# A table of Poisson's ratio, shear modulus, elastic constant C11 and Debye temperature for crystals of space group P4_2/mmc

Here we look at 7 crystals of space group P4_2/mmc. Their Poisson's ratio, shear modulus, elastic constant C11 and Debye temperature, as listed below, are results of calculations with PET-MAD-S 1.6, performed in UPET.

\begin{tabular}{lrrrr}
\hline
crystal & Poisson's ratio & shear modulus (GPa) & C11 (GPa) & elastic Debye temperature (K) \\
\hline
SrAgN & 0.28 & 38 & 194.72 & 312.9 \\
TaPtMo2 & 0.34 & 77 & 407.24 & 303.9 \\
SrInN & 0.26 & 35 & 114.28 & 299.2 \\
SrLiN & 0.26 & 31 & 115.08 & 385.0 \\
TiPtMo2 & 0.34 & 73 & 349.23 & 336.8 \\
SrHgN & 0.30 & 27 & 131.03 & 222.0 \\
NbPtMo2 & 0.35 & 68 & 367.75 & 310.6 \\
\hline
\end{tabular}

There is a general tendency for the shear modulus to be higher where the elastic constant C11 is higher. The tendency does not hold for every pair. Compare SrHgN and SrInN: SrHgN has the higher elastic constant C11 (131.03 GPa against 114.28 GPa), while its shear modulus is lower (27 GPa against 35 GPa).